This table holds calculated mean nearest-neighbour distance and band gap for 10 films that contain aluminium. I ran the calculations in Quantum ESPRESSO at the PBE level.

```
crystal          crystal structure                     film  mean nearest-neighbour distance (Å)  band gap (eV)
Al2Si(10-10)             CdI2 type                   17.2 Å                                 2.71            0.0
Al2NiPt(100)                Pmn2_1                    4.1 Å                                 2.49            0.0
AlAg(100)                     P2/m                    3.7 Å                                 2.67            0.0
Al5In2N7(11-20)                  –  11 Å, In at the surface                                 1.93            1.3
ScAlO3(11-20)                  R3c                    7.7 Å                                 1.90            3.7
LiAlO2(001)               P4_12_12                    6.3 Å                                 1.75            3.8
Al3Pt2(10-10)                P-3m1                    7.3 Å                                 2.48            0.0
SrAl2Si2(10-11)              P-3m1                   13.1 Å                                 2.62            0.0
TiAl2Cu(100)                  Imm2                    4.1 Å                                 2.62            0.0
Ti3Al2Cu(001)                 P2/m                    6.8 Å                                 2.62            0.0
```

No crystal here has a mean nearest-neighbour distance above that of Al2Si(10-10) (2.71 Å) or below that of LiAlO2(001) (1.75 Å). I find that a larger band gap usually goes with a smaller mean nearest-neighbour distance here.